In this exercise we look at 16 sheets that contain tellurium. For each one, the minimum direct gap, ionisation energy and electron affinity were calculated with HSE06@PBE, using GPAW 26.7.0. A relaxation with r2SCAN provided the crystal structures for these calculations.

```
crystal      minimum direct gap (eV)  ionisation energy (eV)  electron affinity (eV)
CdMoTeO6                        4.84                   8.875                   4.223
Zr3TeSeS4                       2.18                   6.287                   4.658
In3TeSeS                        2.23                   6.226                   4.075
Hf3TeSeS4                       2.29                   6.224                   4.574
Al3TeSeS                        2.55                   6.105                   3.566
LaTe2I2                         1.87                   6.078                   4.322
Ga3TeSeS                        2.51                   6.059                   3.549
YTe2I2                          1.81                   5.986                   4.312
InTe                            2.11                   5.761                   3.695
GaIn5Te6                        2.04                   5.716                   3.738
ZrTe2I2                         1.89                   5.665                   3.812
HfTe2I2                         1.88                   5.627                   3.780
BiSbTe3                         1.38                   5.407                   4.209
BiSb3Te3Se3                     1.31                   5.395                   4.470
Sb2Te3                          1.14                   5.053                   3.970
WTe2                            1.41                   4.810                   3.398
```

There is a clear tendency here: where the ionisation energy is higher, the minimum direct gap is usually larger too. A departure from this is found for Zr3TeSeS4 and Al3TeSeS. Although the ionisation energy of Zr3TeSeS4 is higher (6.287 eV versus 6.105 eV), its minimum direct gap is smaller (2.18 eV versus 2.55 eV). The mean minimum direct gap is 1.28 eV for the 3 crystals that contain antimony and 2.28 eV for those that do not.